### Calculated distance to the site's neighbours, change in volume per atom and maximum gap near the Fermi level of point defects in crystals that contain germanium

Calculated values of the distance to the site's neighbours, change in volume per atom and maximum gap near the Fermi level follow for 10 point defects in crystals that contain germanium. The method is r2SCAN, and the program is VASP 6.6.1.

| crystal | crystal structure | defect | mean distance to neighbours (Å) | change in volume (%) | max. gap near the Fermi level (eV) |
|---|---|---|---|---|---|
| Ge2SiN4 | R3m | Ga-doped, cell of 28 atoms | 1.9300 | 2.255 | 2.753 |
| SiGe5N8 | I-4 | 6.25% O | 1.9752 | 1.833 | 1.074 |
| SiGe | zinc blende | Sb-doped, cell of 32 atoms | 2.6294 | 1.625 | 0.770 |
| Si3Ge | P-3m1 | Sn-doped, cell of 32 atoms | 2.5175 | 1.592 | 0.452 |
| SiGe2Sn3N8 | Imm2 | Ga-doped, cell of 28 atoms | 2.1121 | 0.389 | 1.340 |
| Si4Ge3 | Cm | 6.25% P | 2.3931 | -0.473 | 0.696 |
| ZrGeO4 | I4_1/a | 10% Si | 1.6635 | -0.587 | 4.550 |
| CdCu2GeSe4 | I-42m | 25% As | 2.4257 | -0.680 | 0.220 |
| CuIrGeS4 | Imma | Si-doped, cell of 28 atoms | 2.3376 | -1.115 | 0.863 |
| Si3GeO8 | C2 | B-doped, cell of 24 atoms | 1.4531 | -5.817 | 5.030 |

The largest distance to the site's neighbours belongs to Sb-doped SiGe (2.6294 Å), the smallest distance to the site's neighbours to B-doped Si3GeO8 (1.4531 Å). In most cases, a crystal whose distance to the site's neighbours is larger has a smaller maximum gap near the Fermi level. An exception: Sb-doped SiGe, with a larger distance to the site's neighbours than CdCu2GeSe4 with 25% As (2.6294 Å against 2.4257 Å), has a maximum gap near the Fermi level of 0.770 eV, which is larger than the 0.220 eV of CdCu2GeSe4 with 25% As.